In this example we computed the ionisation energy, electron affinity and band gap of 13 films with (010) faces that contain antimony. Every calculation used HSE06@PBE and was run in GPAW 26.7.0. As a first step, done beforehand, the crystal structures had been relaxed with r2SCAN.

| crystal | crystal structure | film | ionisation energy (eV) | electron affinity (eV) | band gap (eV) |
|---|---|---|---|---|---|
| Al5SbAs3P(010) | Cm | 8.1 Å | 5.7 | 3.889 | 1.823 |
| Al6SbAs3P2(010) | Cm | 6.1 Å | 5.7 | 4.152 | 1.554 |
| Al4SbAs3(010) | Cm | 6.2 Å | 5.6 | 4.756 | 0.861 |
| Al4GaSb4As(010) | Cm | 6.5 Å | 5.3 | 4.625 | 0.654 |
| AlIn2Sb2As(010) | Imm2 | 6.6 Å | 5.1 | 4.275 | 0.786 |
| Al4GaSb5(010) | Imm2 | 10.9 Å | 5.0 | 3.934 | 1.115 |
| Al5GaSb6(010) | Cm | 19.8 Å | 5.0 | 3.815 | 1.234 |
| Al2InSb3(010) | Imm2 | 13.5 Å | 5.0 | 3.813 | 1.188 |
| Al3Ga3Sb2As4(010) | Cm | 18.8 Å | 5.0 | 3.832 | 1.166 |
| AlGa2Sb2As(010) | Imm2 | 8.6 Å | 5.0 | 3.677 | 1.289 |
| GaAlSb2(010) | Pmc2_1 | 15.0 Å | 4.9 | 3.729 | 1.160 |
| AlIn2Sb3(010) | Imm2 | 20.3 Å | 4.8 | 3.686 | 1.143 |
| KSb2(010) | C2/m | 6.3 Å | 2.5 | 2.359 | 0.152 |

The ionisation energy and the electron affinity tended to move together. Crystals whose ionisation energy was higher mostly had an electron affinity that was larger. The trend did not hold for every pair. Al5SbAs3P(010) had the higher ionisation energy (5.7 eV against 5.1 eV), yet its electron affinity (3.889 eV) was smaller than that of AlIn2Sb2As(010) (4.275 eV). Among the crystals, 7 contain arsenic. Their mean ionisation energy was 5.3 eV, while the others had a mean ionisation energy of 4.5 eV.